Band gap and mean nearest-neighbour distance of crystals of space group P1

For 11 crystals of space group P1, the table gives band gap and mean nearest-neighbour distance. The values come from LDA calculations that I run in GPAW. No calculation goes into the mean atomic mass. The formula fixes it.

| crystal | band gap (eV) | mean atomic mass (u) | mean nearest-neighbour distance (Å) |
|---|---|---|---|
| ZnCu2GeTe2Se2 | 0.00 | 85 | 2.41 |
| GaSiGe2 | 0.00 | 61 | 2.54 |
| Bi2Sb2Te5S | 0.20 | 133 | 2.91 |
| SiGe3Se4S4 | 1.28 | 58 | 2.23 |
| Al6GaBP8 | 1.20 | 31 | 2.23 |
| GeSeS | 1.31 | 61 | 2.27 |
| Bi4Sb4Te10SeS | 0.17 | 135 | 2.93 |
| Zr2HfTiO8 | 2.89 | 45 | 2.00 |
| ZnBeTeSe | 1.60 | 70 | 2.33 |
| Al2In10Sb10AsP | 0.00 | 105 | 2.66 |
| Si3GeSe4S4 | 1.61 | 50 | 2.19 |

The mean band gap is 0.12 eV among the crystals that contain antimony (there are 3) and 1.24 eV among the others. On the whole, the band gap falls as the mean nearest-neighbour distance rises: where the mean nearest-neighbour distance is larger, the band gap tends to be smaller. Bi2Sb2Te5S and ZnCu2GeTe2Se2 go against this: Bi2Sb2Te5S has the larger mean nearest-neighbour distance (2.91 Å against 2.41 Å), yet its band gap is larger, 0.20 eV against 0.00 eV. Another exception comes from ZnBeTeSe and Al6GaBP8. The mean nearest-neighbour distance of ZnBeTeSe is larger, at 2.33 Å compared with 2.23 Å for Al6GaBP8, but ZnBeTeSe still shows a band gap of 1.60 eV, which is larger than the 1.20 eV of Al6GaBP8.